### Longitudinal speed of sound, transverse speed of sound and lattice parameter c across crystals of the WC type that contain phosphorus

This data set contains 6 crystals of the WC type that contain phosphorus. For each, UPET with PET-OMAD-S provides the calculated longitudinal speed of sound, transverse speed of sound and lattice parameter c.

| crystal | longitudinal speed of sound (km/s) | transverse speed of sound (km/s) | c (Å) |
|---|---|---|---|
| InP | 4.2 | 2.000 | 3.42 |
| GaP | 4.8 | 2.103 | 3.16 |
| TaP | 5.5 | 3.146 | 3.34 |
| WP | 5.7 | 3.153 | 3.20 |
| MoP | 7.0 | 3.864 | 3.20 |
| NbP | 6.8 | 3.908 | 3.35 |

NbP has the highest transverse speed of sound in the table, at 3.908 km/s, and InP has the lowest, at 2.000 km/s. Crystals with a higher longitudinal speed of sound mostly have a higher transverse speed of sound as well. MoP breaks the pattern relative to NbP. Its longitudinal speed of sound is higher (7.0 km/s against 6.8 km/s), while its transverse speed of sound is lower (3.864 km/s against 3.908 km/s).